The table below lists the lattice parameter a and density of states near the Fermi level of 8 crystals of space group Cmcm, all calculated with rVV10 in VASP.

| crystal | a (Å) | DOS within 0.2 eV of the Fermi level (states/eV per atom) |
|---|---|---|
| TiAl2 | 3.9605 | 0.74 |
| MoSe3 | 4.8778 | 0.58 |
| CoPbH3 | 3.3050 | 0.47 |
| NbSi2 | 3.5767 | 0.44 |
| MoS3 | 4.3226 | 0.41 |
| Si2Te | 4.0127 | 0.18 |
| Sn2Te | 4.8338 | 0.18 |
| Ge2Te | 4.2380 | 0.16 |

Knowing the density of states near the Fermi level of a crystal in this set tells you little about its lattice parameter a.